Using the unnamed code with r2SCAN, we computed the longitudinal speed of sound, phonon-limited resistivity at 300 K and Drude plasma energy of 14 crystals of the Cu3Au type, and the table reports the results.

| crystal | longitudinal speed of sound (km/s) | resistivity from phonons at 300 K (μΩ cm) | Drude plasma energy (eV) |
|---|---|---|---|
| CuAg3 | 4.08 | 2.51 | 8.727 |
| Ag3Pt | 3.78 | 2.63 | 7.126 |
| LuIn3 | 3.30 | 12.28 | 6.757 |
| AgMo3 | 5.87 | 12.12 | 6.752 |
| ZnPt3 | 4.28 | 14.99 | 6.594 |
| YIn3 | 3.67 | 13.20 | 6.558 |
| ZrIr3 | 5.33 | 9.30 | 6.309 |
| LuAl3 | 5.65 | 6.92 | 6.214 |
| LaIn3 | 3.60 | 17.56 | 5.960 |
| ScAl3 | 8.04 | 6.25 | 5.924 |
| NbRh3 | 6.48 | 8.60 | 5.716 |
| TaRh3 | 5.99 | 8.41 | 5.652 |
| NbIr3 | 5.80 | 7.75 | 5.522 |
| Al3Rh | 6.60 | 12.04 | 5.476 |

As a rule, though not without exceptions, the crystals with the higher longitudinal speeds of sound show the lower Drude plasma energies. Compared with LaIn3, AgMo3 has a higher longitudinal speed of sound (5.87 km/s versus 3.60 km/s) but a Drude plasma energy that is higher (6.752 eV versus 5.960 eV), contrary to the general tendency. Among these crystals, ScAl3 has the highest longitudinal speed of sound, 8.04 km/s, and LuIn3 the lowest, 3.30 km/s. Averaged over the 3 crystals that contain indium, the longitudinal speed of sound is 3.52 km/s. For the remaining crystals, the average is 5.63 km/s.